For 15 crystals of space group P2_1/m, the minimum direct gaps were calculated with HSE06@PBE in GPAW. The results are given below. The calculations use geometries relaxed earlier with rev-vdW-DF2. Unlike the other columns, the mean atomic mass follows from the formula alone.

```
crystal    mean atomic mass (u)  minimum direct gap (eV)
Ge3SO6                    34.59                      4.4
MoO3                      35.99                      4.3
MoSnO5                    42.09                      4.6
WMoO6                     46.97                      3.5
Sn3SO6                    48.42                      3.1
ZnSnO2                    54.02                      2.5
SrSnO2                    59.58                      2.7
GeSnS2                    63.86                      1.5
PbSeO3                    66.83                      3.9
Pb3SO6                    74.97                      3.8
Sn2PbO3                   82.10                      2.4
Sn2SeS                    87.11                      1.2
SnPb2O3                   96.85                      2.6
GeSnTe2                  111.63                      0.5
GeBiSbTe4                130.54                      0.7
```

The mean atomic mass mostly decreases as the minimum direct gap increases, with some exceptions. The tendency does not hold for Pb3SO6 and ZnSnO2. Although Pb3SO6 has a larger minimum direct gap (3.8 eV against 2.5 eV), its mean atomic mass is higher (74.97 u against 54.02 u). The group series Ge3SO6 4.4 eV, Sn3SO6 3.1 eV, Pb3SO6 3.8 eV shows no monotonic trend in the minimum direct gap. Of the crystals in the table, MoSnO5 has the largest minimum direct gap, at 4.6 eV, and GeSnTe2 has the smallest minimum direct gap, at 0.5 eV. Averaged over the 11 crystals that contain oxygen, the minimum direct gap is 3.4 eV. For the rest of the table the mean is 1.0 eV.